Calculated density and formation energy of crystals of space group P-3m1

This table holds calculated density and formation energy for 13 crystals of space group P-3m1. The method is PBE, and the program is VASP 6.6.1.

```
crystal      density (g/cm³)  formation energy (eV/atom)
Al3RhIr2              11.510                       -0.99
Hf2V                  11.470                        0.18
Al6Co2CuIr3            9.728                       -0.72
V2CrWN4                9.151                       -0.77
CoCu                   8.897                        0.06
CoCu5Sn6               7.974                       -0.02
Zr5NbN6                7.366                       -1.64
Ti2Nb4C3               6.700                       -0.58
Cu3Bi2PS6              6.239                       -0.06
Sn2PbS3                5.822                       -0.45
SnP                    4.758                       -0.01
Cs3Sb2I9               4.283                       -1.04
Ca9GeSn2O3             3.566                       -1.61
```

Of all entries, Al3RhIr2 has the highest density (11.510 g/cm³) and Ca9GeSn2O3 the lowest (3.566 g/cm³). Sorting by formation energy leaves the density without a clear pattern.

With almost equal formation energies, -1.64 eV/atom and -1.61 eV/atom, Zr5NbN6 and Ca9GeSn2O3 still differ clearly in density: 7.366 g/cm³ against 3.566 g/cm³. The 4 entries that contain tin average 5.530 g/cm³ in density, against 8.372 g/cm³ for all other entries.